### Band gap and effective hole mass of crystals that contain oxygen

vdW-DF2 calculations in SIESTA gave the band gap and effective hole mass listed here for 18 crystals that contain oxygen. Each structure was first relaxed with r2SCAN. The column of mean atomic mass is taken from the formula alone.

| crystal | structure | mean atomic mass (u) | band gap (eV) | hole mass (mₑ) |
|---|---|---|---|---|
| K2NbSbO6 | Amm2 | 39 | 0.508 | 1.4 |
| Ba3ZrSn2O9 | P4/mmm | 59 | 1.321 | 1.4 |
| LaNbO4 | P-4m2 | 49 | 1.390 | 7.9 |
| HfGeO4 | Cmmm | 53 | 1.521 | 1.7 |
| Ti3SiO8 | Immm | 25 | 1.526 | 1.9 |
| TiSiO4 | I4_1md | 23 | 1.550 | 1.6 |
| Sc2TaBiO8 | I-4 | 51 | 1.669 | 1.9 |
| Mg3Zn4CdO8 | Pm | 36 | 1.715 | 0.8 |
| TiSi3O8 | Immm | 22 | 1.734 | 1.5 |
| TiO2 | P4_2/mnm | 27 | 1.784 | 2.6 |
| ScNbO4 | P-4m2 | 34 | 1.855 | 1.3 |
| Sc2TaVO8 | I-4 | 37 | 2.448 | 2.2 |
| NaLiNb2O6 | R3 | 31 | 3.263 | 2.6 |
| Sc2TaNbO8 | I-4 | 41 | 3.325 | 1.8 |
| La2TaNbO8 | P2 | 57 | 3.451 | 2.0 |
| Lu2TaNbO8 | P2 | 63 | 3.490 | 1.8 |
| Y2TaNbO8 | P2 | 48 | 3.515 | 1.9 |
| SiO2 | P4_2/mnm | 20 | 5.791 | 1.3 |

No clear link between effective hole mass and mean atomic mass appears in these values. The largest effective hole mass belongs to LaNbO4 (7.9 mₑ), the smallest to Mg3Zn4CdO8 (0.8 mₑ).